## Band gap, effective electron mass and effective hole mass in a set of crystals that contain gallium

Here are 16 crystals that contain gallium. The columns show band gap, effective electron mass and effective hole mass. These are calculated values. The method is LAK, and the program is VASP. A separate method was used for the structures. They were relaxed with PBE first. The atomic mass values are not results of the calculations. They follow from the composition in the formula.

```
crystal      structure  band gap (eV)  electron mass (mₑ)  mean atomic mass (u)  hole mass (mₑ)
Al2Ga3N5         I-4m2            3.2               0.245                 33.32           0.611
Al3Ga3AsP5        Pmm2            2.1               0.356                 43.33           0.329
ScGaSnO5          P2/m            2.9               0.383                 39.17           5.438
Y4AlGa3N8           Pm            1.5               0.291                 43.99           1.869
AlGaInP3          P3m1            1.8               0.177                 50.74           0.312
Al3GaSb2As2       Fmm2            1.1               0.175                 68.00           0.196
Al2Ga3P5         I-4m2            2.3               0.346                 41.80           0.309
AlGaSnO5          P2/m            2.9               0.313                 36.93           3.863
Al2GaBN4            Pm            4.5               0.337                 23.82           0.764
Sc2Ga2InN5        R-3m            1.7               0.425                 41.42           0.760
AlGaIn3As5          Cm            0.8               0.055                 81.58           0.128
YGaN2         I4_1/amd            2.3               0.446                 46.66           0.594
AlGaInN3            Cm            1.9               0.199                 42.26           0.632
Ga4InAs5           R3m            0.6               0.044                 76.83           0.138
YGaO3             R-3c            4.8               0.516                 41.33           1.348
Al2Ga2InAs5         Cm            1.4               0.090                 68.28           0.206
```

Among these crystals, YGaO3 has the largest effective electron mass. Ga4InAs5 has the smallest one. A larger band gap mostly goes with a larger effective electron mass. The link is not strict. An exception is Al2Ga3N5 compared with Sc2Ga2InN5. Its band gap is larger: 3.2 eV versus 1.7 eV. Its effective electron mass is smaller: 0.245 mₑ versus 0.425 mₑ. Al2GaBN4 and YGaN2 likewise go against the tendency. The band gap of Al2GaBN4 is 4.5 eV, and that of YGaN2 is 2.3 eV. The larger band gap belongs to Al2GaBN4. Even so, Al2GaBN4 has the smaller effective electron mass. Its value is 0.337 mₑ, compared with 0.446 mₑ for YGaN2. Consider the crystals that contain arsenic. There are 5 of them. On average their effective electron mass is 0.144 mₑ, against 0.334 mₑ for the others.

These calculations do not show whether every crystal here can be made. Some exist only on paper.